# Calculated band gap and bulk modulus of crystals that contain fluorine

Calculations with HSE06 in the unnamed plane-wave code were carried out for 11 crystals that contain fluorine. The table gives the resulting band gap and bulk modulus. The mean atomic mass listed in the table is not a calculated result. It follows directly from the chemical formula.

```json
[
  {"crystal": "PbF2 (fluorite)", "mean atomic mass (u)": 81.7, "band gap (eV)": 5.8, "bulk modulus (GPa)": 71.4},
  {"crystal": "RbZnF3 (cubic perovskite)", "mean atomic mass (u)": 41.6, "band gap (eV)": 6.3, "bulk modulus (GPa)": 75.4},
  {"crystal": "RbCaF3 (cubic perovskite)", "mean atomic mass (u)": 36.5, "band gap (eV)": 8.6, "bulk modulus (GPa)": 50.7},
  {"crystal": "KMgF3 (cubic perovskite)", "mean atomic mass (u)": 24.1, "band gap (eV)": 9.6, "bulk modulus (GPa)": 73.0},
  {"crystal": "RbMnF3 (cubic perovskite)", "mean atomic mass (u)": 39.5, "band gap (eV)": 4.1, "bulk modulus (GPa)": 65.5},
  {"crystal": "KZnF3 (cubic perovskite)", "mean atomic mass (u)": 32.3, "band gap (eV)": 6.3, "bulk modulus (GPa)": 77.3},
  {"crystal": "CsCdF3 (cubic perovskite)", "mean atomic mass (u)": 60.5, "band gap (eV)": 5.4, "bulk modulus (GPa)": 58.7},
  {"crystal": "SrF2 (fluorite)", "mean atomic mass (u)": 41.9, "band gap (eV)": 9.0, "bulk modulus (GPa)": 69.5},
  {"crystal": "TlCdF3 (cubic perovskite)", "mean atomic mass (u)": 74.8, "band gap (eV)": 5.4, "bulk modulus (GPa)": 61.7},
  {"crystal": "CsCaF3 (cubic perovskite)", "mean atomic mass (u)": 46.0, "band gap (eV)": 9.1, "bulk modulus (GPa)": 50.1},
  {"crystal": "HgF2 (fluorite)", "mean atomic mass (u)": 79.5, "band gap (eV)": 2.9, "bulk modulus (GPa)": 99.3}
]
```

Of the crystals in the table, HgF2 has the highest bulk modulus (99.3 GPa) and CsCaF3 the lowest (50.1 GPa). The bulk modulus and the band gap do not appear to be related in any clear way here. Of the crystals in the table, 8 have the cubic perovskite structure. Their mean bulk modulus is 64.0 GPa, while that of the other crystals is 80.1 GPa.